Table of density and volume per atom for crystals of space group R-3m

This entry gives density and volume per atom for 10 crystals of space group R-3m. The values come from PET-OMAD-S calculations in UPET. Unlike the other columns, the mean atomic mass is derived from the formula.

| crystal | density (g/cm³) | volume per atom (Å³) | mean atomic mass (u) |
|---|---|---|---|
| SnPb4Se5 | 7.954 | 28.0 | 134.24 |
| Hf2C | 12.617 | 16.2 | 123.00 |
| GeSb2Te4 | 6.813 | 28.8 | 118.08 |
| PbC | 8.795 | 20.7 | 109.61 |
| Ba10Br4N5Cl | 5.302 | 28.2 | 89.92 |
| ZrHfS4 | 5.999 | 18.4 | 66.33 |
| Cu3AgO2 | 6.655 | 13.7 | 55.08 |
| CoNi2IrSi8 | 6.114 | 13.4 | 49.43 |
| ZnAl | 5.008 | 15.3 | 46.18 |
| GaN | 5.852 | 11.9 | 41.87 |

A higher mean atomic mass mostly goes with a larger volume per atom in this table. Compare Hf2C with Ba10Br4N5Cl. Hf2C has the higher mean atomic mass (123.00 u against 89.92 u), but its volume per atom is smaller (16.2 Å³ against 28.2 Å³). GeSb2Te4 has the largest volume per atom in the table, 28.8 Å³. GaN has the smallest volume per atom, 11.9 Å³.